Calculated volume per atom and density for crystals that contain indium

We calculated volume per atom and density for 20 crystals that contain indium. The runs used PBEsol in VASP. Results are in the table. Mean atomic mass is included for reference. It is derived from the formula alone.

<table>
<tr><th>crystal</th><th>structure</th><th>mean atomic mass (u)</th><th>volume per atom (Å³)</th><th>density (g/cm³)</th></tr>
<tr><td>InAlN2</td><td>Pm</td><td>42.5</td><td>10.5</td><td>6.7</td></tr>
<tr><td>YSc4AlIn2N8</td><td>Pm</td><td>39.8</td><td>11.6</td><td>5.7</td></tr>
<tr><td>LiInB2C2</td><td>Imm2</td><td>27.9</td><td>11.6</td><td>4.0</td></tr>
<tr><td>Y2AlInO6</td><td>R3</td><td>41.6</td><td>11.9</td><td>5.8</td></tr>
<tr><td>InN</td><td>WC type</td><td>64.4</td><td>13.0</td><td>8.2</td></tr>
<tr><td>Ti3Mn3InP</td><td>Amm2</td><td>56.8</td><td>13.5</td><td>7.0</td></tr>
<tr><td>InNi2Cu</td><td>P-6m2</td><td>73.9</td><td>14.7</td><td>8.3</td></tr>
<tr><td>In8AsN7</td><td>R3</td><td>68.2</td><td>15.5</td><td>7.3</td></tr>
<tr><td>Al3In</td><td>P-6m2</td><td>48.9</td><td>18.8</td><td>4.3</td></tr>
<tr><td>Hf2InTlO6</td><td>Amm2</td><td>77.2</td><td>19.5</td><td>6.6</td></tr>
<tr><td>In5Cu3</td><td>Pm</td><td>95.6</td><td>19.7</td><td>8.0</td></tr>
<tr><td>GaIn5As3N3</td><td>Cm</td><td>75.9</td><td>20.2</td><td>6.2</td></tr>
<tr><td>GaInP2</td><td>Pmn2_1</td><td>61.6</td><td>22.6</td><td>4.5</td></tr>
<tr><td>In3BAs4</td><td>Cm</td><td>81.9</td><td>24.0</td><td>5.7</td></tr>
<tr><td>In4TeSeS2</td><td>Fmm2</td><td>91.2</td><td>26.8</td><td>5.7</td></tr>
<tr><td>Ga2In3SbAs4</td><td>Imm2</td><td>90.5</td><td>27.1</td><td>5.5</td></tr>
<tr><td>AlIn2BSb4</td><td>Cm</td><td>94.3</td><td>28.7</td><td>5.5</td></tr>
<tr><td>GaIn2Sb3</td><td>I-4m2</td><td>110.8</td><td>32.6</td><td>5.6</td></tr>
<tr><td>In6Se</td><td>R-3m</td><td>109.7</td><td>33.1</td><td>5.5</td></tr>
<tr><td>InPbBiTe4</td><td>I-4m2</td><td>148.8</td><td>34.2</td><td>7.2</td></tr>
</table>

In most cases, a larger volume per atom goes with a higher mean atomic mass. The trend fails for Al3In and InN. Of the two, Al3In has the larger volume per atom, at 18.8 Å³ against 13.0 Å³. Yet its mean atomic mass of 48.9 u is lower than the 64.4 u of InN.

Mean volume per atom: 29.5 Å³ for the 3 crystals that contain antimony, 18.9 Å³ for the rest. The volume per atom ranges from 10.5 Å³ for InAlN2 to 34.2 Å³ for InPbBiTe4.